### Lattice parameter a and formation energy computed for a set of crystals of space group P-43m that contain selenium

The lattice parameter a and formation energy given here for 10 crystals of space group P-43m that contain selenium are results of PET-OMat-S+D3(BJ) calculations run in UPET 0.3.1. The mean atomic mass follows from the chemical formula alone.

```
crystal,a (Å),formation energy (eV/atom),mean atomic mass (u)
Mg3CdSe4,5.97,-1.0551,62.65
Mg3HgSe4,5.98,-0.9487,73.67
Y4Sb2Se3,6.81,-0.9257,92.90
Zn4TeSe3,5.77,-0.5728,78.25
Zn4Te3Se,5.98,-0.4406,90.41
TaCu3Se4,5.56,-0.4165,85.93
Cd4Te3Se,6.43,-0.3943,113.93
Pb4Te3Se,7.15,-0.1610,161.32
Hg4TeSe3,6.28,-0.1309,145.86
Hg4Te3Se,6.46,-0.0981,158.02
```

Among these crystals, the formation energy is highest for Hg4Te3Se (-0.0981 eV/atom) and lowest for Mg3CdSe4 (-1.0551 eV/atom). The mean atomic mass and the formation energy tend to rise together across the table. The tendency does not hold for Y4Sb2Se3 and TaCu3Se4. Although Y4Sb2Se3 has a higher mean atomic mass, 92.90 u against 85.93 u, its formation energy of -0.9257 eV/atom is lower than the -0.4165 eV/atom of TaCu3Se4. For the 6 crystals that contain tellurium, the mean formation energy is -0.2996 eV/atom, against -0.8365 eV/atom for the rest.